All 18 crystals of space group P2/m in the table were run through SevenNet with SevenNet-0 to obtain their Young's modulus and maximum zone-centre phonon frequency without LO shift.

| crystal | Young's modulus (GPa) | max. phonon at Γ, no LO shift (cm⁻¹) |
|---|---|---|
| FeNiPtIr | 156.43 | 211 |
| Ni3Cu5 | 123.99 | 257 |
| Ge6SeS5 | 51.50 | 212 |
| Al3Cu5 | 93.07 | 326 |
| Al5Co2Ru3 | 170.91 | 339 |
| LaScO3 | 100.13 | 576 |
| TaW2Mo | 125.32 | 184 |
| TaNb3Se8 | 84.55 | 253 |
| TaNb3O8 | 180.90 | 600 |
| Ca3CdCu2O6 | 121.63 | 757 |
| CaLuAl4Ge4 | 31.27 | 274 |
| TaNb3S8 | 57.85 | 423 |
| Mn5Pd3Pt2 | 100.61 | 218 |
| AlInCu2O4 | 113.25 | 670 |
| Ca3ZnCu2O6 | 143.44 | 594 |
| CrMoSe2C2 | 63.89 | 716 |
| Mg2ZnCd3Se6 | 45.55 | 260 |
| TaW3 | 129.59 | 156 |

Knowing the Young's modulus of a crystal here says little about its maximum zone-centre phonon frequency without LO shift. Those that contain selenium, 4 in number, average a Young's modulus of 61.37 GPa. For the other crystals the mean is 117.74 GPa. With almost equal Young's modulus, 123.99 GPa for Ni3Cu5 and 121.63 GPa for Ca3CdCu2O6, the two still end up far apart in maximum zone-centre phonon frequency without LO shift, at 257 cm⁻¹ and 757 cm⁻¹. TaNb3O8 has the highest Young's modulus of the set, 180.90 GPa, while the lowest Young's modulus is that of CaLuAl4Ge4, 31.27 GPa.